**Computed band gap, mean nearest-neighbour distance and ionisation energy of films that contain tellurium**

For 12 films that contain tellurium, we calculated band gap, mean nearest-neighbour distance and ionisation energy with PBEsol as implemented in VASP, and the results are collected below.

| crystal | crystal structure | film | band gap (eV) | mean nearest-neighbour distance (Å) | ionisation energy (eV) |
|---|---|---|---|---|---|
| Cd5TeS4(11-20) | R3m | 6.3 Å | 1.603 | 2.506 | 5.67 |
| MnCdTe2(11-20) | P3m1 | 9.0 Å | 0.431 | 2.689 | 4.81 |
| MgCd2Te3(010) | Imm2 | 20.6 Å | 1.458 | 2.781 | 5.53 |
| CdPb3Te4(100) | C2/m | 21.9 Å | 0.596 | 3.047 | 4.20 |
| Pb2TeS(110) | P4/mmm | 9.4 Å | 0.152 | 2.951 | 4.30 |
| AgAuTe(100) | Cmcm | 8.8 Å | 0.563 | 2.670 | 4.88 |
| MgCdTeS(11-20) | – | 8 Å, Te at the surface | 1.339 | 2.504 | 5.08 |
| Zn2HgTe3(11-20) | P3m1 | 8.8 Å | 1.262 | 2.624 | 5.11 |
| Zn4TeS3(11-20) | P3m1 | 9.8 Å | 1.684 | 2.320 | 5.29 |
| SrPbTe2(110) | – | 9 Å, Pb at the surface | 0.787 | 3.128 | 5.07 |
| LiInTe2(11-20) | P3m1 | 6.8 Å | 1.252 | 2.697 | 5.44 |
| Cd5Te4S(11-20) | R3m | 9.0 Å | 1.396 | 2.685 | 5.41 |

There is a clear tendency in the table for a higher ionisation energy to come with a larger band gap. The tendency does not hold for MnCdTe2(11-20) and CdPb3Te4(100). The ionisation energy is 4.81 eV for MnCdTe2(11-20) and 4.20 eV for CdPb3Te4(100), while the band gap is 0.431 eV and 0.596 eV respectively, so the band gap of MnCdTe2(11-20) is smaller. Likewise, when we compare MgCd2Te3(010) with Zn4TeS3(11-20), we see a higher ionisation energy for MgCd2Te3(010) (5.53 eV vs. 5.29 eV) together with a smaller band gap (1.458 eV vs. 1.684 eV). For the ionisation energy, the extremes are Cd5TeS4(11-20) (5.67 eV) and CdPb3Te4(100) (4.20 eV).